The table lists the maximum zone-centre phonon frequency without LO shift, mean nearest-neighbour distance and density of 12 crystals that contain gallium, calculated with PBE in the unnamed code.

| crystal | structure | max. phonon at Γ, no LO shift (cm⁻¹) | mean nearest-neighbour distance (Å) | density (g/cm³) |
|---|---|---|---|---|
| GaSn | I-4m2 | 136 | 2.885 | 6.526 |
| Ga3BiAs2 | I-4m2 | 229 | 2.562 | 5.878 |
| GaCuAsCl | I2_12_12_1 | 291 | 2.417 | 4.360 |
| Al2GaBiSb4 | P-4m2 | 302 | 2.749 | 5.093 |
| Ga6Sb3As2P | P31m | 323 | 2.503 | 5.076 |
| Ga2S3 | R-3 | 326 | 2.452 | 4.033 |
| GaIn3N4 | Cm | 581 | 2.074 | 6.536 |
| Mg6Zn2GaN | P4/mmm | 631 | 2.435 | 2.873 |
| YSc2Ga3N6 | Cm | 640 | 2.058 | 5.592 |
| GaN | P6_3/mmc | 640 | 1.920 | 5.948 |
| Sc2AlGa3N6 | Cm | 671 | 2.008 | 5.299 |
| AlGaAs2N4 | P3m1 | 810 | 1.934 | 4.159 |

The maximum zone-centre phonon frequency without LO shift ranges from 136 cm⁻¹ for GaSn to 810 cm⁻¹ for AlGaAs2N4. Across the table, maximum zone-centre phonon frequency without LO shift and mean nearest-neighbour distance tend to run in opposite directions: crystals with a higher maximum zone-centre phonon frequency without LO shift mostly have a smaller mean nearest-neighbour distance. Comparing Ga6Sb3As2P with GaCuAsCl gives a counterexample. The maximum zone-centre phonon frequency without LO shift of Ga6Sb3As2P (323 cm⁻¹) exceeds that of GaCuAsCl (291 cm⁻¹), while the mean nearest-neighbour distance of Ga6Sb3As2P (2.503 Å) is larger than that of GaCuAsCl (2.417 Å). Mg6Zn2GaN (631 cm⁻¹) and GaN (640 cm⁻¹) are nearly matched in maximum zone-centre phonon frequency without LO shift. Their mean nearest-neighbour distance, by contrast, is 2.435 Å and 1.920 Å, respectively. Averaged over the 6 crystals that contain nitrogen, the maximum zone-centre phonon frequency without LO shift is 662 cm⁻¹. For the remaining crystals, the mean is 268 cm⁻¹.